Below are change in volume per atom and distance to the site's neighbours for 10 point defects in crystals that contain bismuth. All values come from MACE-MPA-0+D3(BJ) calculations run in MACE.

| crystal | crystal structure | defect | change in volume (%) | mean distance to neighbours (Å) |
|---|---|---|---|---|
| GeBi2O5 | Cmc2_1 | Sb-doped, cell of 32 atoms | 2.854 | 1.949 |
| BiVO4 | I4_1/a | 3.12% Cl | 2.127 | 2.345 |
| Bi2S3 | R-3m | 8.33% Sb | 1.919 | 2.994 |
| Bi3TeSe2 | P3m1 | 25% Cl | 0.982 | 2.960 |
| Bi4Te3Se3 | Cm | Sb-doped, cell of 30 atoms | −0.547 | 3.014 |
| PbBi2Sb2Te7 | P3m1 | Ge-doped, cell of 36 atoms | −0.639 | 3.076 |
| Bi3Te2Se | P3m1 | 25% S | −0.734 | 2.825 |
| La3Au3Bi4 | I-43d | Ni-doped, cell of 40 atoms | −0.974 | 2.901 |
| BiSbTe2Se | Cm | Ge-doped, cell of 30 atoms | −1.692 | 2.917 |
| BiSb3Te4Se2 | R3m | 16.7% Mg | −1.778 | 2.919 |

No consistent trend connects the changes in volume per atom to the distances to the site's neighbours in this set. The distance to the site's neighbours ranges from 1.949 Å for Sb-doped GeBi2O5 to 3.076 Å for Ge-doped PbBi2Sb2Te7.